This memo collects calculated density, effective hole mass, minimum direct gap and effective electron mass for 10 crystals of space group P4/mmm. The calculations were run with r2SCAN in VASP.

```
crystal     density (g/cm³)  hole mass (mₑ)  minimum direct gap (eV)  electron mass (mₑ)
RbN3                   2.72            2.18                    4.236                0.64
CsLiZnF4               4.14            1.71                    5.947                0.55
RbKH2                  2.11            1.02                    3.253                0.52
HfSnO4                 9.26            0.90                    1.563                0.26
MgZnO2                 5.31            0.76                    3.677                0.26
KZn4As3                5.02            0.54                    0.391                0.22
ZrTi2Pb3O9             8.17            0.46                    1.968                0.78
Cs2YAgI6               4.45            0.43                    2.063                0.55
Pb4TeSe2S              7.87            0.14                    0.393                0.15
Pb2TeSe                8.03            0.11                    0.434                0.15
```

Of the crystals in the table, CsLiZnF4 has the largest minimum direct gap, at 5.947 eV, and KZn4As3 has the smallest, at 0.391 eV. The minimum direct gap and the effective hole mass mostly move in the same direction. A crystal with a larger minimum direct gap usually also has a larger effective hole mass. Compare Cs2YAgI6 and HfSnO4: the minimum direct gap is larger for Cs2YAgI6 (2.063 eV as opposed to 1.563 eV), yet the effective hole mass of Cs2YAgI6 is smaller, at 0.43 mₑ against 0.90 mₑ. Averaged over the 3 crystals that contain lead, the minimum direct gap is 0.932 eV, compared with 3.019 eV for the rest.